## A look at maximum gap near the Fermi level and maximum atomic spin moment in point defects in crystals that contain oxygen

For 9 point defects in crystals that contain oxygen, we calculated the maximum gap near the Fermi level and maximum atomic spin moment. The calculations used r2SCAN+D3(BJ)-ATM and were carried out in the unnamed plane-wave code. The geometries used here were relaxed in advance with PBE.

| crystal | crystal structure | defect | max. gap near the Fermi level (eV) | max. spin moment of an atom (μB) |
|---|---|---|---|---|
| Zn2Al3InO8 | Cm | Cu-doped, cell of 28 atoms | 1.25 | 0.66 |
| AlGaCu2O4 | P-3m1 | Ga vacancy, cell of 31 atoms | 1.46 | 0.23 |
| YTaO4 | P2_1 | N-doped, cell of 24 atoms | 2.04 | 0.59 |
| LaPO4 | I4_1/amd | N-doped, cell of 36 atoms | 3.20 | 0.50 |
| HfO2 | P2_1/c | Hf vacancy, cell of 23 atoms | 3.48 | 0.81 |
| Mg2TiGeO6 | R3 | F-doped, cell of 40 atoms | 3.51 | 0.41 |
| Al3GaO6 | Cm | Al vacancy (site 2 of 3), cell of 29 atoms | 3.61 | 0.75 |
| TiO2 | P3_121 | H interstitial, cell of 28 atoms | 3.68 | 0.18 |
| Al2O3 | C2/m | Al vacancy (6-fold site), cell of 29 atoms | 5.07 | 0.52 |

For this set of crystals, the maximum gap near the Fermi level does not track the maximum atomic spin moment. The maximum atomic spin moment is largest for the Hf vacancy in HfO2 (0.81 μB) and smallest for the H interstitial in TiO2 (0.18 μB).